### Computed mean nearest-neighbour distance and density across crystals that contain phosphorus

For 11 crystals that contain phosphorus, the mean nearest-neighbour distance and density were calculated with LDA using SIESTA. The results are given below. The column of mean atomic mass follows from composition alone.

\begin{tabular}{lrrr}
\hline
crystal & mean atomic mass (u) & mean nearest-neighbour distance (Å) & density (g/cm³) \\
\hline
TaNbP2 (P3m1) & 84.0 & 2.38 & 7.585 \\
Nb4AsP3 (C2) & 67.4 & 2.52 & 7.093 \\
GaTlAsP (R3m) & 95.0 & 2.48 & 6.389 \\
Sr2InPO6 (Fm-3m) & 41.7 & 1.96 & 6.193 \\
Ga3AsPN (P3m1) & 54.8 & 2.17 & 5.141 \\
Ga3As2P (Cm) & 65.0 & 2.39 & 4.995 \\
Al2In4Sb3P3 (Cm) & 81.0 & 2.55 & 4.895 \\
B5SbAs2P2 (R3m) & 38.8 & 2.02 & 4.750 \\
CoP4 (Immm) & 36.6 & 2.32 & 4.350 \\
Al3SbPN (Cm) & 41.3 & 2.10 & 3.795 \\
AlB5P6 (P-62m) & 22.2 & 1.90 & 2.260 \\
\hline
\end{tabular}

At 2.55 Å, the mean nearest-neighbour distance of Al2In4Sb3P3 is the largest in the set. That of AlB5P6, 1.90 Å, is the smallest. The mean nearest-neighbour distance and the mean atomic mass generally rise together across the table. The tendency does not hold for CoP4 and Sr2InPO6. Although CoP4 has the larger mean nearest-neighbour distance, 2.32 Å compared with 1.96 Å, its mean atomic mass of 36.6 u is lower than the 41.7 u of Sr2InPO6.